The table below lists the surface energy and density of states near the Fermi level of 15 films that contain tin, all calculated with PBEsol in Quantum ESPRESSO 7.5.

```
crystal             crystal structure   film  surface energy (J/m²)  DOS within 0.2 eV of the Fermi level (states/eV per atom)
Ni3Sn(100)                       Pmmn  4.2 Å                   1.63                                                      1.477
CoCuSn2(11-20)                  P-3m1  6.0 Å                   1.32                                                      0.748
Ni6Cu2AuSn3(10-10)              P-3m1  7.3 Å                   1.44                                                      0.705
Ni3Sn4(001)                      C2/m  5.0 Å                   1.02                                                      0.703
Mg2ZnNiSn2(11-20)                 R3m  4.4 Å                   0.93                                                      0.643
Ni2AuSn(110)                  Heusler  8.6 Å                   1.25                                                      0.634
Mo3Sn(0001)                  P6_3/mmc  7.0 Å                   1.66                                                      0.630
In5Sn(010)                       C2/m  6.8 Å                   0.47                                                      0.504
SnC(001)                         Pnnm  5.3 Å                   0.83                                                      0.488
AgAuPdSn(100)                  Pmn2_1  4.7 Å                   0.93                                                      0.480
LiSnSb(100)                    Cmc2_1  4.3 Å                   0.47                                                      0.456
In3AuSn(010)                       Cm  5.2 Å                   0.60                                                      0.436
Cu3Sn(100)                       Pmmn  8.5 Å                   1.09                                                      0.315
Ti2SnBrN3(110)                 P4/mmm  8.6 Å                  -0.18                                                      0.283
Na6ZnSn2(010)                    C2/m  5.4 Å                   0.32                                                      0.182
```

Crystals with a higher density of states near the Fermi level mostly have a higher surface energy as well, although the trend is not strict. The tendency does not hold for In5Sn(010) and Cu3Sn(100). Although the density of states near the Fermi level of In5Sn(010) is higher (0.504 states/eV per atom against 0.315 states/eV per atom), its surface energy is lower than that of Cu3Sn(100) (0.47 J/m² against 1.09 J/m²).

A further exception is found in CoCuSn2(11-20) and Mo3Sn(0001), where CoCuSn2(11-20) has the higher density of states near the Fermi level of the two (0.748 states/eV per atom versus 0.630 states/eV per atom) while its surface energy (1.32 J/m²) is lower than that of Mo3Sn(0001) (1.66 J/m²). Ni3Sn(100) shows the highest density of states near the Fermi level in this set, 1.477 states/eV per atom, and Na6ZnSn2(010) the lowest, 0.182 states/eV per atom. The 5 crystals that contain nickel have a mean density of states near the Fermi level of 0.832 states/eV per atom, while the others average 0.452 states/eV per atom.